Using VASP, the minimum direct gaps of the 9 crystals that contain sulfur collected in this table were computed with G0W0@PBEsol. The geometries used here come from an earlier relaxation with r2SCAN+D3(BJ). The mean atomic mass is not a calculated result but follows directly from the chemical formula.

| crystal | structure | minimum direct gap (eV) | mean atomic mass (u) |
|---|---|---|---|
| BiSBr | Pnma | 2.8 | 107 |
| ZrHfS4 | P-3m1 | 2.5 | 66 |
| HfSnS4 | P-3m1 | 2.4 | 71 |
| Ga2SeS | P-6m2 | 2.2 | 63 |
| W2SeS3 | Cm | 2.0 | 90 |
| HfPtS4 | P2/m | 1.7 | 84 |
| GaInSeS | R3m | 1.7 | 74 |
| WMoTe2S2 | Cm | 1.5 | 100 |
| TiPtS4 | P2/m | 1.3 | 62 |

No clear relation between the minimum direct gap and the mean atomic mass is apparent in this table. Among these crystals, BiSBr has the largest minimum direct gap, 2.8 eV, and TiPtS4 the smallest minimum direct gap, 1.3 eV.